# Crystals of space group P6_3/mmc that contain antimony compared by lattice parameter a, density of states near the Fermi level and density

For 8 crystals of space group P6_3/mmc that contain antimony, the table gives lattice parameter a, density of states near the Fermi level and density. Everything in it was computed with PBEsol in GPAW. The mean atomic mass is taken from the formula, not from any of the calculations.

| crystal | mean atomic mass (u) | a (Å) | DOS within 0.2 eV of the Fermi level (states/eV per atom) | density (g/cm³) |
|---|---|---|---|---|
| LiGaSb | 66.14 | 4.8909 | 0.20 | 5.4 |
| ZrNi2Sb | 82.59 | 4.1789 | 0.74 | 8.9 |
| AlSb | 74.37 | 4.6566 | 0.58 | 4.4 |
| MnNi2Sb | 73.52 | 4.1257 | 0.62 | 8.7 |
| Li2MgSb | 39.99 | 4.8815 | 0.44 | 3.1 |
| HfNi2Sb | 104.41 | 4.1673 | 0.70 | 11.3 |
| TiNi2Sb | 71.75 | 4.1211 | 0.73 | 8.4 |
| Sb2CS | 71.90 | 3.5886 | 0.26 | 6.5 |

Going up in density of states near the Fermi level, the density mostly goes up as well: a higher density of states near the Fermi level tends to come with a higher density. One exception is AlSb compared with Sb2CS: the density of states near the Fermi level of AlSb is higher (0.58 states/eV per atom against 0.26 states/eV per atom), but its density is lower, at 4.4 g/cm³ against 6.5 g/cm³. The 4 crystals that contain nickel have a mean density of states near the Fermi level of 0.70 states/eV per atom. The rest come to 0.37 states/eV per atom.